## Elastic constant C13, volume per atom and elastic constant C33 of crystals of four elements

The table below lists the elastic constant C13, volume per atom and elastic constant C33 of 16 crystals of four elements, all calculated with PET-OMAD-S in UPET 0.3.1.

\begin{tabular}{lrrrr}
\hline
crystal & structure & C13 (GPa) & volume per atom (Å³) & C33 (GPa) \\
\hline
YTi2S4I & P4/mmm & 17.93 & 24.66 & 79.6 \\
Zn2InAgSe4 & I-42m & 48.96 & 24.71 & 76.5 \\
GaCu2BTe4 & I-4 & 50.68 & 24.05 & 87.7 \\
YSc2InN4 & R3m & 95.32 & 12.26 & 351.0 \\
BaSrPI & R3m & 17.84 & 36.02 & 39.6 \\
VGaGeC & R3m & 110.22 & 15.14 & 213.5 \\
CaMgW2S8 & I-4 & 34.53 & 22.06 & 40.5 \\
GaCu2BS4 & I-4 & 79.53 & 15.93 & 140.5 \\
GaIn4As4N & I-4m2 & 51.67 & 24.12 & 90.1 \\
Zr2TaC2N & P3m1 & 163.13 & 11.82 & 396.0 \\
Ga5BSb2N4 & P3m1 & 39.00 & 14.90 & 136.8 \\
Sc6SnB2Sb & P4/mmm & 26.77 & 19.37 & 204.3 \\
CaMg2BiN & P4/mmm & 31.51 & 18.91 & 140.1 \\
CsSr2AsI2 & P-6m2 & 12.17 & 39.25 & 40.8 \\
Cd2SiGeAs4 & I-4 & 48.29 & 24.37 & 80.7 \\
GaInSbN & P3m1 & 38.42 & 21.43 & 130.8 \\
\hline
\end{tabular}

Sort the crystals by elastic constant C33, and their volumes per atom mostly run the other way. With an elastic constant C33 of 79.6 GPa, YTi2S4I outranks CaMgW2S8 at 40.5 GPa. Its volume per atom, however, comes out larger: 24.66 Å³ for YTi2S4I against 22.06 Å³ for CaMgW2S8. Compare CaMgW2S8 and CsSr2AsI2: almost equal in elastic constant C33 (40.5 GPa and 40.8 GPa), they part ways in volume per atom (22.06 Å³ and 39.25 Å³). CsSr2AsI2 has the largest volume per atom in the table, 39.25 Å³, while Zr2TaC2N has the smallest, 11.82 Å³.